The table lists the maximum atomic spin moment and gap between filled and empty levels of 8 point defects in crystals that contain silicon. All values were calculated with PBE+D3(BJ) in GPAW. The crystal structures were relaxed with PBE before these calculations.

| crystal | crystal structure | defect | max. spin moment of an atom (μB) | gap between filled and empty levels (eV) |
|---|---|---|---|---|
| SiGeO4 | Pnc2 | Ga-doped, cell of 24 atoms | 0.090 | 0.0 |
| Si3Ge3N8 | C2 | N vacancy (site 4 of 4), cell of 27 atoms | 0.142 | 0.0 |
| Si2SnO6 | C2 | Ga-doped, cell of 36 atoms | 0.095 | 0.0 |
| Si5GeN8 | I-4 | B-doped, cell of 28 atoms | 0.037 | 0.0 |
| SiCO4 | C222_1 | 6.25% N | 0.294 | 1.1 |
| Si2GeN4 | Pm | C-doped, cell of 28 atoms | 0.225 | 0.5 |
| MgSiN2 | Pna2_1 | Mg vacancy, cell of 31 atoms | 0.153 | 0.0 |
| Si3N4 | P31c | N vacancy (site 1 of 4), cell of 27 atoms | 0.206 | 0.4 |

Of all the crystals, SiCO4 with 6.25% N has the largest maximum atomic spin moment (0.294 μB). B-doped Si5GeN8 has the smallest maximum atomic spin moment (0.037 μB). The maximum atomic spin moment and the gap between filled and empty levels tend to rise together. A crystal with a larger maximum atomic spin moment usually has a larger gap between filled and empty levels too.